The table below lists the maximum atomic spin moment and maximum gap near the Fermi level of 11 point defects in crystals that contain oxygen, as calculated with HSE06 in VASP 6.6.1. Before these calculations, the structures were relaxed with PBEsol.

```
crystal	crystal structure	defect	max. spin moment of an atom (μB)	max. gap near the Fermi level (eV)
GdB3O6	C2/c	Y-doped, cell of 40 atoms	6.85	7.5
HfTiPb2O6	Pmm2	Ti-on-Pb antisite, cell of 30 atoms	1.07	1.5
BaSnO3	cubic perovskite	25% V	1.02	1.5
YScTa2O8	P2	Mo-doped, cell of 24 atoms	0.84	2.2
TiSiO4	C2	12.5% N	0.58	2.2
MgZn3O4	Amm2	Zn vacancy (site 1 of 2), cell of 31 atoms	0.51	1.7
TiO2	Pbcn	P-doped, cell of 24 atoms	0.44	1.4
Al2O3	C2/m	Ge-doped, cell of 60 atoms	0.31	3.7
SiGeN2O	Cm	25% Al	0.30	3.7
ZrO2	Ccce	Y-doped, +2% biaxial strain in the (110) plane, cell of 24 atoms	0.08	5.5
Cs3CuO	P6_3/mmc	Cl-doped, cell of 30 atoms	0.01	2.0
```

Of all the crystals listed, Y-doped GdB3O6 has the largest maximum atomic spin moment (6.85 μB) and Cl-doped Cs3CuO the smallest (0.01 μB). In this table, maximum atomic spin moment and maximum gap near the Fermi level show no clear relation to each other.